For 11 crystals that contain molybdenum, the formation energy, minimum optical phonon frequency, Poisson's ratio and Debye temperature below were calculated with PET-OMat-S using UPET.

```
crystal          formation energy (eV/atom)  min. optical phonon at Γ (cm⁻¹)  Poisson's ratio  elastic Debye temperature (K)
NiPtMo2 (Pmmm)                      −0.1462                           110.50             0.31                            385
TaMo3N4 (R-3m)                      −0.3181                           −32.93             0.40                            389
TiNbMo2 (C2/m)                      −0.0578                           151.25             0.40                            297
TaWMo2P4 (Pmm2)                     −0.6624                            72.94             0.24                            506
GaFeMo (I4mm)                       −0.0700                           175.55             0.29                            440
WMo3 (P2/m)                         −0.0058                           133.61             0.30                            414
VCrMo4N6 (P3m1)                     −0.5998                            97.73             0.23                            781
TiMoSi2 (R-3m)                      −0.1406                           120.20             0.38                            344
TaWMoP3 (P3m1)                      −0.6576                           120.45             0.23                            490
MoPb2 (P6_222)                       0.7436                            34.25             0.34                            194
VMoP2 (P3m1)                        −0.7354                           130.23             0.21                            625
```

The highest Debye temperature belongs to VCrMo4N6 (781 K), the lowest Debye temperature to MoPb2 (194 K). The Debye temperature mostly falls as the Poisson's ratio rises, being lower in crystals whose Poisson's ratio is higher. TaMo3N4 is an exception: its Poisson's ratio is higher than that of MoPb2 (0.40 against 0.34), yet its Debye temperature is higher (389 K against 194 K). In the phonon frequency table, a negative value stands for an imaginary frequency, which indicates that the structure is unstable in this form.